The density, volume per atom and formation energy were calculated for 12 crystals of four elements. The method is PBEsol. The program is GPAW. The calculations do not give the mean atomic mass. The formula does.

```
crystal      structure  mean atomic mass (u)  density (g/cm³)  volume per atom (Å³)  formation energy (eV/atom)
Al2W4CN          P-3m1                   102            13.21                 12.82                     -0.0432
PbBiSbTe4        I-4m2                   150             7.22                 34.43                     -0.0876
FeNiPdPt          Pmmm                   104            13.17                 13.12                     -0.1244
AgSbSeS         P2_1/m                    85             6.58                 21.49                     -0.1813
Cd2HgTe2Se       I-4m2                   127             6.56                 32.05                     -0.3579
Zr10AlSnPb6      P-31m                   128             9.70                 21.88                     -0.4632
Ni3PdSi2Ge2         Pm                    60             7.61                 13.20                     -0.4809
Zn2HgSeS2         Imm2                    79             5.96                 22.05                     -0.5798
BaCaMg4P4         P2/m                    40             2.88                 23.01                     -0.9440
K9Te3HF2         P-3m1                    52             2.98                 28.73                     -1.3770
AlInCdO4           R3m                    45             6.17                 12.24                     -1.9217
Ba2ScNbO6       P4/mmm                    51             6.11                 13.82                     -3.1616
```

Crystals with a higher formation energy mostly have a higher mean atomic mass. Al2W4CN is an exception. Its formation energy is higher than that of Zr10AlSnPb6 (-0.0432 eV/atom against -0.4632 eV/atom). But its mean atomic mass is lower: 102 u against 128 u. BaCaMg4P4 and Ba2ScNbO6 are another exception. BaCaMg4P4 has the higher formation energy (-0.9440 eV/atom against -3.1616 eV/atom), but its mean atomic mass is lower: 40 u against 51 u. The formation energy is highest for Al2W4CN (-0.0432 eV/atom) and lowest for Ba2ScNbO6 (-3.1616 eV/atom).